We calculated the effective electron mass and band gap of 9 crystals of space group P3m1 with LDA, using SIESTA, and the results are collected in the table. The geometry of each crystal comes from an earlier relaxation with PBEsol. The mean atomic mass is not a calculated result. It follows directly from the formula.

| crystal | electron mass (mₑ) | band gap (eV) | mean atomic mass (u) |
|---|---|---|---|
| NaAgCl2 | 0.354 | 1.941 | 50 |
| YScInN3 | 0.453 | 1.067 | 48 |
| AlInP2 | 0.341 | 1.353 | 51 |
| Mg2Cd4Te3S3 | 0.106 | 0.302 | 81 |
| Mg2Zn4Te3S3 | 0.190 | 0.697 | 66 |
| YAlN2 | 0.258 | 1.869 | 36 |
| AlGa5As6 | 0.036 | 0.502 | 69 |
| AlGaInN3 | 0.142 | 0.958 | 42 |
| Y2AlInN4 | 0.177 | 1.231 | 47 |

The effective electron mass spans from 0.036 mₑ for AlGa5As6 up to 0.453 mₑ for YScInN3. On the whole, crystals with a larger effective electron mass also have a larger band gap, though the pattern is not without exceptions. One exception is YScInN3 compared with YAlN2. Although the effective electron mass of YScInN3 is larger, at 0.453 mₑ against 0.258 mₑ, its band gap of 1.067 eV is smaller than the 1.869 eV of YAlN2.